# Calculated distance to the site's neighbours and change in volume per atom of point defects in crystals that contain niobium

This data set lists the distance to the site's neighbours and change in volume per atom of 11 point defects in crystals that contain niobium, all calculated with PBE in VASP 6.6.1.

```
crystal,crystal structure,defect,mean distance to neighbours (Å),change in volume (%)
TiTaNbC3,P3m1,"Mn-doped, cell of 24 atoms",2.16,-1.000
NbAlO4,Cmmm,"Mo-doped, +2% biaxial strain in the (001) plane, cell of 24 atoms",1.99,-0.952
HfNbN2,P-6m2,25% W,2.18,-0.756
Nb6SnPb,Pm-3,"Mg-doped, cell of 32 atoms",2.98,-0.233
Ti3Nb3Al2C4,P-3m1,16.7% Zn,3.01,0.112
NbAlWC,P-6m2,"B-doped, cell of 32 atoms",2.18,0.484
Ti3NbAl2C2,P3m1,"B-doped, cell of 32 atoms",2.16,0.905
TaNbP2,Imm2,"20% Hf, −2% biaxial strain in the (001) plane",2.56,0.955
TaNbC2,P-6m2,25% Hf,2.34,1.532
NbPO5,P4/nmm,"Ge-doped, cell of 28 atoms",1.74,1.979
Ba2TiNbO6,P4/mmm,16.7% Cl,2.92,21.165
```

The distance to the site's neighbours is largest for Ti3Nb3Al2C4 with 16.7% Zn, with 3.01 Å, and smallest for Ge-doped NbPO5, with 1.74 Å. In this table, the change in volume per atom and the distance to the site's neighbours show no clear relation to each other.